Below are the change in volume per atom, distance to the site's neighbours and gap between filled and empty levels of 8 point defects in crystals that contain chlorine. These were computed, not measured. We used PBE as run in VASP.

```
crystal     crystal structure                                              defect  change in volume (%)  mean distance to neighbours (Å)  gap between filled and empty levels (eV)
K4NaCl5                  R-3m                           I-doped, cell of 30 atoms                   2.8                             3.38                                       4.4
Cs2LiLuCl6              Fm-3m                          Bi-doped, cell of 40 atoms                   1.4                             2.72                                       4.3
Ag3BrCl2                 Immm                          Cu-doped, cell of 30 atoms                   2.0                             2.87                                       0.9
YBi2ClO4               P4/mmm                          Sn-doped, cell of 32 atoms                  -0.7                             2.14                                       0.4
CaCdPCl                  Pmm2                                             12.5% S                  -0.7                             2.65                                       0.0
Na4BrCl3                 Immm  8.33% Se, −0.75% biaxial strain in the (100) plane                   0.8                             2.95                                       0.0
Cs2SnCl6                Fm-3m                          Ba-doped, cell of 36 atoms                  -3.5                             3.53                                       0.0
Cs2GeCl6                Fm-3m                          Al-doped, cell of 36 atoms                  -0.2                             2.34                                       0.0
```

Change in volume per atom and gap between filled and empty levels tended to rise together. A larger change in volume per atom usually came with a larger gap between filled and empty levels. An exception appeared with Na4BrCl3 with 8.33% Se. Its change in volume per atom of 0.8 % exceeded the -0.7 % of Sn-doped YBi2ClO4. Its gap between filled and empty levels of 0.0 eV was nonetheless smaller than that of Sn-doped YBi2ClO4, which was 0.4 eV.